**Calculated volume per atom, formation energy and density for crystals that contain silver**

Using the unnamed code and PBEsol, the volume per atom, formation energy and density were calculated for 7 crystals that contain silver, as listed in the table below. The mean atomic mass in the table is not a calculated result. It follows directly from the formula.

\begin{tabular}{lrrrr}
\hline
crystal & volume per atom (Å³) & formation energy (eV/atom) & mean atomic mass (u) & density (g/cm³) \\
\hline
AlAgTe2 (Pm) & 26.933 & 0.0067 & 98 & 6.012 \\
Al2Cu3Ag (P3m1) & 13.600 & -0.0333 & 59 & 7.173 \\
CuAg4AuSn6 (R-3) & 21.766 & -0.0410 & 117 & 8.928 \\
NiCu2Ag2PdSn2 (Pm) & 15.310 & -0.0837 & 93 & 10.105 \\
Ga2CuAgTe2SeS (P1) & 24.515 & -0.3293 & 85 & 5.733 \\
LiAgF4 (P2\_1/c) & 13.384 & -1.6859 & 32 & 3.945 \\
TaAgO3 (R-3c) & 11.952 & -2.0181 & 67 & 9.359 \\
\hline
\end{tabular}

A larger volume per atom tends to come with a higher mean atomic mass in this table. It does not hold for AlAgTe2 and CuAg4AuSn6. Here the crystal with the larger volume per atom, AlAgTe2 (26.933 Å³ against 21.766 Å³), is also the one whose mean atomic mass is lower (98 u against 117 u).